## Calculated elastic constant C12, mean nearest-neighbour distance, Poisson's ratio and heat capacity at 300 K of crystals that contain oxygen

The following table contains calculated values of elastic constant C12, mean nearest-neighbour distance, Poisson's ratio and heat capacity at 300 K for 11 crystals that contain oxygen. The calculations were carried out in UPET with PET-OMAD-S.

```
crystal          C12 (GPa)  mean nearest-neighbour distance (Å)  Poisson's ratio  isobaric heat capacity at 300 K (J/(K·mol of atoms))
Zn2CdO3 (I-4m2)      82.41                                 2.01             0.40                                                  20.7
TiZnO3 (R-3)        169.69                                 1.90             0.37                                                  19.7
AlBiO3 (R3c)        118.99                                 1.97             0.27                                                  19.4
GeO2 (Pa-3)         161.06                                 1.92             0.26                                                  17.7
BiAsO4 (I4_1/a)     128.58                                 1.85             0.35                                                  19.6
LaOF (R-3m)           8.54                                 2.46             0.21                                                  22.4
SrMoO4 (I4_1/a)      60.38                                 1.91             0.30                                                  19.5
BPO4 (I-4)          -38.52                                 1.48             0.10                                                  13.4
BaWO4 (I4_1/a)       56.58                                 1.95             0.32                                                  19.8
SrHgO2 (R-3m)        33.26                                 2.09             0.38                                                  21.6
LuBO3 (R-3c)         90.84                                 1.56             0.37                                                  17.7
```

It can be seen that heat capacity at 300 K and mean nearest-neighbour distance mostly rise together: the crystals with a higher heat capacity at 300 K usually have a larger mean nearest-neighbour distance. The trend does not hold everywhere. Compared with AlBiO3, TiZnO3 has a higher heat capacity at 300 K (19.7 J/(K·mol of atoms) against 19.4 J/(K·mol of atoms)), but its mean nearest-neighbour distance is smaller (1.90 Å against 1.97 Å). For LaOF, the heat capacity at 300 K is highest in the table, at 22.4 J/(K·mol of atoms). For BPO4, it is lowest, at 13.4 J/(K·mol of atoms).